### A table of distance to the site's neighbours and density of states near the Fermi level for point defects in crystals that contain zirconium

This table shows the distance to the site's neighbours and density of states near the Fermi level of 8 point defects in crystals that contain zirconium. None of the values is measured: all were calculated in VASP with rSCAN.

```
crystal,crystal structure,defect,mean distance to neighbours (Å),DOS within 0.4 eV of the Fermi level (states/eV per atom)
Zr3Tl,Pm-3n,"Bi-doped, cell of 32 atoms",3.16,1.01
LiYZrHf,P3m1,25% Ta,3.15,1.01
ZrTiVN3,P3m1,16.7% Cl,2.70,0.54
Zr2HfCN2,P3m1,25% P,2.45,0.29
Zr3O,P6_322,"S-doped, cell of 24 atoms",2.43,0.64
ZrN,rock salt,12.5% V,2.25,0.28
ZrHf2Ti2N5,I4/mmm,20% O,2.25,0.34
ZrTiN2,R-3m,25% W,2.17,0.41
```

If we compare the density of states near the Fermi level with the distance to the site's neighbours, we see a general tendency for a higher density of states near the Fermi level to come with a larger distance to the site's neighbours. The tendency is not without exceptions. Compare ZrTiN2 with 25% W with Zr2HfCN2 with 25% P: the density of states near the Fermi level of ZrTiN2 with 25% W, 0.41 states/eV per atom, is higher than the 0.29 states/eV per atom of Zr2HfCN2 with 25% P, and yet the distance to the site's neighbours of ZrTiN2 with 25% W, 2.17 Å, is smaller than that of Zr2HfCN2 with 25% P, 2.45 Å. The 5 crystals that contain nitrogen have a mean density of states near the Fermi level of 0.37 states/eV per atom, while the others average 0.89 states/eV per atom.